# Surface energy and mean nearest-neighbour distance across films that contain aluminium, calculated values

The surface energy and mean nearest-neighbour distance of 13 films that contain aluminium are tabulated below. I obtained them from calculations with PET-OMat-S, carried out in UPET.

```
crystal             crystal structure    film  surface energy (J/m²)  mean nearest-neighbour distance (Å)
Al3Ag(100)                       C2/m  14.3 Å                    0.6                                2.825
AlInBiSb(11-20)                   R3m   4.6 Å                    0.3                                2.741
TiAl(100)                      P4/nmm   5.6 Å                    1.4                                2.718
AlPd(110)                   CsCl type   4.3 Å                    1.1                                2.608
Al2In3SbAs4(11-20)                R3m   6.5 Å                    0.5                                2.577
Al3InCu2(110)                    Fmm2   6.5 Å                    0.9                                2.564
AlAu(010)                      P2_1/m   8.7 Å                    1.0                                2.555
Al2FeIr(110)                  Heusler   8.3 Å                    1.9                                2.536
Al3Ni2Ru(100)                    Cmmm   4.0 Å                    1.9                                2.506
TiAl2Ni3(11-20)                 P-3m1   8.2 Å                    1.6                                2.464
Al5Fe3(110)                    P4/mmm  10.4 Å                    1.8                                2.462
Al3NiCu(11-20)                   P3m1   8.1 Å                    1.4                                2.420
BeAlB(110)               half-Heusler   5.2 Å                    1.9                                2.097
```

AlAu(010) and Al2FeIr(110) differ little in mean nearest-neighbour distance (2.555 Å versus 2.536 Å) and clearly in surface energy (1.0 J/m² versus 1.9 J/m²). Sorting the table by mean nearest-neighbour distance puts most crystals in roughly the reverse order by surface energy, so a larger mean nearest-neighbour distance usually means a lower surface energy. An example against the trend: Al2FeIr(110) has a larger mean nearest-neighbour distance than Al3NiCu(11-20), 2.536 Å compared with 2.420 Å, and still a higher surface energy, 1.9 J/m² compared with 1.4 J/m². Mean surface energy: 0.6 J/m² for the 3 crystals that contain indium, 1.5 J/m² for the others.